Computed defect formation energy, outward shift of the neighbours and density of states near the Fermi level for point defects in crystals that contain platinum

Using the unnamed code at the r2SCAN level, I obtained the defect formation energy, outward shift of the neighbours and density of states near the Fermi level of 8 point defects in crystals that contain platinum, as listed below.

| crystal | crystal structure | defect | defect formation energy (eV) | mean outward shift of neighbours (Å) | DOS within 0.4 eV of the Fermi level (states/eV per atom) |
|---|---|---|---|---|---|
| BaPtSi3 | I4mm | Si vacancy (5-fold site), cell of 24 atoms | 0.918 | 0.4 | 0.309 |
| Pd5PtSi3 | Amm2 | Pt-on-Si antisite (next to 7 Pd and 2 Pt), cell of 36 atoms | 3.643 | 0.1 | 0.337 |
| TiPt | Pmma | Ti-on-Pt antisite, cell of 32 atoms | -0.013 | 0.1 | 0.869 |
| Pd5PtSi2Ge | Pm | Si vacancy (next to 8 Pd and 1 Pt), cell of 26 atoms | 2.712 | 0.0 | 0.333 |
| PtRu3 | Imm2 | Ru-on-Pt antisite, cell of 36 atoms | -0.242 | 0.0 | 1.024 |
| Fe7Pt | Im-3m | Fe vacancy (next to 8 Fe), cell of 31 atoms | 1.720 | -0.1 | 0.512 |
| ThPt2 | cubic Laves | Th vacancy, cell of 23 atoms | -3.516 | -0.1 | 0.537 |
| ZrPt3Si4 | Pm | Zr vacancy, cell of 31 atoms | 1.891 | -0.2 | 0.390 |

In this table the Pt-on-Si antisite in Pd5PtSi3 has the highest defect formation energy, 3.643 eV, and the Th vacancy in ThPt2 the lowest, -3.516 eV. In most cases, the crystal with the higher density of states near the Fermi level has the lower defect formation energy. I note an exception in the Pt-on-Si antisite in Pd5PtSi3 and the Si vacancy in BaPtSi3: the Pt-on-Si antisite in Pd5PtSi3 has the higher density of states near the Fermi level (0.337 states/eV per atom, against 0.309 states/eV per atom for the Si vacancy in BaPtSi3), while its defect formation energy of 3.643 eV is higher than the 0.918 eV of the Si vacancy in BaPtSi3. The mean defect formation energy is 2.291 eV among the 4 crystals that contain silicon and -0.513 eV among the others. I treat the defects as neutral and take the pure elements as the source and sink of exchanged atoms.